Listed below are 6 films with (010) faces with their work function and density of states near the Fermi level, all calculated in SIESTA with WC. Before these calculations, the structures had been relaxed with PBEsol.

\begin{tabular}{lrrrr}
\hline
crystal & crystal structure & film & work function (eV) & DOS within 0.2 eV of the Fermi level (states/eV per atom) \\
\hline
Ti3NbCN3(010) & Cm & 6.0 Å & 3.3 & 0.44 \\
Ti2Ru2SeO7(010) & – & 13 Å, Se at the surface & 4.9 & 0.61 \\
SrCaNi4As4(010) & C2/m & 6.1 Å & 3.6 & 0.61 \\
NbSb2(010) & C2/m & 5.4 Å & 4.3 & 0.72 \\
NiPdSi2(010) & Pmn2\_1 & 5.4 Å & 4.9 & 0.73 \\
TiSi(010) & Cmmm & 8.2 Å & 3.3 & 0.88 \\
\hline
\end{tabular}

TiSi(010) has the highest density of states near the Fermi level in the table (0.88 states/eV per atom). The lowest belongs to Ti3NbCN3(010) (0.44 states/eV per atom). In this table, the density of states near the Fermi level and the work function show no clear relation.